This table covers 12 crystals of three elements. Its columns give the volume per atom and formation energy. The numbers come from MACE-MPA-0 calculations run in MACE 0.3.16.

```
crystal          structure  volume per atom (Å³)  formation energy (eV/atom)
TiTa2Ru3             P-3m1                15.388                       -0.47
Al2CuRh               P2/m                13.806                       -0.47
Zr4HfN5               C2/m                12.127                       -1.76
Ta2MoN3              P-62m                10.994                       -0.78
Ni8PtRu3              C2/m                12.230                        0.14
Hf2N2O                C2/c                12.593                       -2.29
VFeB8                 P2/m                 7.449                       -0.28
LaScO3    cubic perovskite                13.509                       -3.49
Co2MoB4               Immm                 8.186                       -0.41
V2FeAu              P4/mmm                14.181                        0.03
HfTaC2                R-3m                11.729                       -0.90
MgHg4O5                R3m                17.162                       -0.77
```

Let us start with the formation energy. Ni8PtRu3 has the highest formation energy in the table, at 0.14 eV/atom. LaScO3 has the lowest, at -3.49 eV/atom. Does the formation energy depend on the volume per atom here? The table gives no clear sign of it. Some crystals contain oxygen. There are 3 of them. On average, their formation energy is -2.18 eV/atom. For the others, the average is -0.54 eV/atom. A similar volume per atom does not mean a similar formation energy. Zr4HfN5 has 12.127 Å³ and Ni8PtRu3 has 12.230 Å³. Yet their formation energy values are -1.76 eV/atom and 0.14 eV/atom.